The maximum zone-centre phonon frequency without LO shift and density of crystals that contain lead

For this exercise, the maximum zone-centre phonon frequency without LO shift and density of 7 crystals that contain lead were calculated with PET-OMAD-S, using UPET, and collected in the table below. The column for mean atomic mass did not come from the calculations. It was worked out from the formula.

| crystal | structure | max. phonon at Γ, no LO shift (cm⁻¹) | mean atomic mass (u) | density (g/cm³) |
|---|---|---|---|---|
| PbS | rock salt | 71.24 | 119.6 | 7.72 |
| PbSbS2 | P6_3/mmc | 320.70 | 98.3 | 6.23 |
| Li2PbSbN | P4/mmm | 354.46 | 71.4 | 6.66 |
| Cd5PbSe6 | P3m1 | 194.51 | 103.6 | 5.80 |
| AgPbB | P6_3/mmc | 492.82 | 108.6 | 9.40 |
| IrPb | CsCl type | 104.25 | 199.7 | 17.61 |
| Nb2Pb3O8 | C2 | 789.59 | 72.0 | 7.57 |

As a rule, though not without exceptions, the crystals with the higher maximum zone-centre phonon frequency without LO shift were those with the lower mean atomic mass. One exception was AgPbB. Its maximum zone-centre phonon frequency without LO shift of 492.82 cm⁻¹ was higher than the 320.70 cm⁻¹ of PbSbS2, but its mean atomic mass of 108.6 u was higher than the 98.3 u of PbSbS2. Reading down the column, we found the highest maximum zone-centre phonon frequency without LO shift for Nb2Pb3O8 (789.59 cm⁻¹) and the lowest maximum zone-centre phonon frequency without LO shift for PbS (71.24 cm⁻¹).